We calculate the electron affinity, surface energy and band gap of 8 films with (010) faces with HSE06, using the unnamed code, and collect the results in the table below.

```
crystal	crystal structure	film	electron affinity (eV)	surface energy (J/m²)	band gap (eV)
CdSiN2(010)	Pna2_1	16.7 Å	3.514	1.830	2.68
Ba3MoO6(010)	C2/m	6.0 Å	1.502	0.502	3.57
MgHgS2(010)	Cm	8.2 Å	3.948	0.388	2.76
SrN6(010)	Fddd	8.6 Å	1.492	0.316	4.78
Mg2Cd3Te3Se2(010)	Cm	8.9 Å	3.496	0.300	2.65
SrS3(010)	Aea2	4.0 Å	2.659	0.291	2.58
ZnGaAgSe3(010)	Cm	10.0 Å	3.876	0.263	2.31
Ag2GeTeS2(010)	Imm2	17.8 Å	4.471	0.194	1.08
```

The surface energy mostly increases along with the band gap: a larger band gap usually comes with a higher surface energy. The tendency does not hold for SrN6(010) and CdSiN2(010). With a band gap of 4.78 eV, SrN6(010) exceeds CdSiN2(010) (2.68 eV) in this respect, but its surface energy of 0.316 J/m² is lower than that of CdSiN2(010), which is 1.830 J/m².